Calculated surface energy, electron affinity, mean nearest-neighbour distance and minimum direct gap of films with (11-20) faces

We report the surface energy, electron affinity, mean nearest-neighbour distance and minimum direct gap of 18 films with (11-20) faces. The values were obtained from LDA calculations in VASP 6.6.1.

\begin{tabular}{lrrrrrr}
\hline
crystal & crystal structure & film & surface energy (J/m²) & electron affinity (eV) & mean nearest-neighbour distance (Å) & minimum direct gap (eV) \\
\hline
MgZnO2(11-20) & R-3m & 4.5 Å & 2.2 & 4.259 & 1.9918 & 0.334 \\
BeSnAs2(11-20) & R3m & 7.9 Å & 0.8 & 4.812 & 2.3108 & 0.459 \\
AlGaSbAs(11-20) & R3m & 8.3 Å & 0.7 & 4.353 & 2.4731 & 1.055 \\
NaSnP(11-20) & P6\_3mc & 5.8 Å & 0.6 & 3.450 & 2.6003 & 1.094 \\
In3AsP2(11-20) & P3m1 & 4.2 Å & 0.6 & 3.878 & 2.4863 & 1.700 \\
Mg4Se3S(11-20) & R3m & 10.3 Å & 0.6 & 3.629 & 2.4598 & 2.732 \\
Al2BiAs(11-20) & R3m & 4.2 Å & 0.5 & 3.809 & 2.4705 & 1.653 \\
GaInBiAs(11-20) & P3m1 & 6.5 Å & 0.5 & 4.534 & 2.5358 & 0.807 \\
AlInSbP(11-20) & R3m & 8.4 Å & 0.5 & 4.280 & 2.4844 & 1.035 \\
InSb(11-20) & wurtzite & 9.1 Å & 0.5 & 3.987 & 2.7767 & 1.075 \\
GaInSb2(11-20) & P3m1 & 4.4 Å & 0.5 & 4.046 & 2.6223 & 1.186 \\
Li5Br2Cl3(11-20) & R-3m & 7.2 Å & 0.4 & 2.031 & 2.3671 & 4.598 \\
Ga3As2N(11-20) & P3m1 & 7.4 Å & 0.4 & 4.512 & 2.1503 & 0.839 \\
GaInSbAs(11-20) & P3m1 & 8.5 Å & 0.4 & 4.100 & 2.5322 & 0.981 \\
InBP2(11-20) & R3m & 3.6 Å & 0.3 & 4.411 & 2.0224 & 1.167 \\
HgZnTe2(11-20) & R3m & 8.8 Å & 0.3 & 4.143 & 2.6198 & 1.077 \\
InBAs2(11-20) & R3m & 5.7 Å & 0.3 & 4.087 & 2.1271 & 0.571 \\
CdHgTeSe(11-20) & P3m1 & 8.8 Å & 0.3 & 4.606 & 2.6222 & 0.979 \\
\hline
\end{tabular}

In most cases, the crystals with the larger minimum direct gap have the smaller electron affinity. The tendency does not hold for InBP2(11-20) and InBAs2(11-20). Although InBP2(11-20) has a larger minimum direct gap, 1.167 eV compared with 0.571 eV, its electron affinity of 4.411 eV is larger than the 4.087 eV of InBAs2(11-20). The minimum direct gap is largest for Li5Br2Cl3(11-20) and smallest for MgZnO2(11-20).